### Density and mean nearest-neighbour distance of crystals of space group R-3

Calculated density and mean nearest-neighbour distance of 7 crystals of space group R-3. Method MACE-MPA-0, program MACE. The mean atomic mass is not calculated but taken from the formula.

| crystal | density (g/cm³) | mean nearest-neighbour distance (Å) | mean atomic mass (u) |
|---|---|---|---|
| Ir3RuSe8 | 9.82 | 2.495 | 109 |
| La4Zr3O12 | 6.33 | 2.169 | 54 |
| La4Hf3O12 | 8.14 | 2.145 | 68 |
| Sr2ScRuO6 | 5.30 | 2.110 | 42 |
| La4Ti3O12 | 6.22 | 2.035 | 47 |
| Lu4Ti3O12 | 8.01 | 2.006 | 54 |
| ZnSiO3 | 5.04 | 1.833 | 28 |

Mean atomic mass and mean nearest-neighbour distance tend to rise together in this table. An exception is Lu4Ti3O12: its mean atomic mass is higher than that of Sr2ScRuO6 (54 u against 42 u), yet its mean nearest-neighbour distance is smaller (2.006 Å against 2.110 Å). Going down the group in La4Ti3O12 2.035 Å, La4Zr3O12 2.169 Å, La4Hf3O12 2.145 Å, mean nearest-neighbour distance changes without a steady direction. Ir3RuSe8 has the largest mean nearest-neighbour distance (2.495 Å), and ZnSiO3 has the smallest mean nearest-neighbour distance (1.833 Å).